# Results for crystals of space group I4_1md: density of states near the Fermi level and mean nearest-neighbour distance

This page gives calculated density of states near the Fermi level and mean nearest-neighbour distance for 16 crystals of space group I4_1md. The calculations were done in VASP at the PBE level.

| crystal | DOS within 0.2 eV of the Fermi level (states/eV per atom) | mean nearest-neighbour distance (Å) |
|---|---|---|
| LaAuSi | 0.73 | 2.7617 |
| LaInBi | 0.54 | 3.1425 |
| LaAlPb | 0.47 | 2.9527 |
| SmAlGe | 2.74 | 2.7397 |
| WMoB2 | 0.33 | 2.1037 |
| TaGe | 0.88 | 2.6264 |
| MoP | 0.61 | 2.4595 |
| CrFeB2 | 0.55 | 1.9734 |
| LaInSb | 0.44 | 3.0645 |
| LaNiSi | 0.77 | 2.6071 |
| TiMoN | 0.87 | 2.0572 |
| TiMoB2 | 0.24 | 2.0931 |
| WP | 0.55 | 2.4674 |
| Ti2TeS2 | 0.84 | 2.4128 |
| NdAlGe | 1.37 | 2.7268 |
| ReMoB2 | 0.58 | 2.0935 |

The largest mean nearest-neighbour distance in the table belongs to LaInBi (3.1425 Å), the smallest mean nearest-neighbour distance to CrFeB2 (1.9734 Å). The density of states near the Fermi level and the mean nearest-neighbour distance show no obvious trend against each other in this set.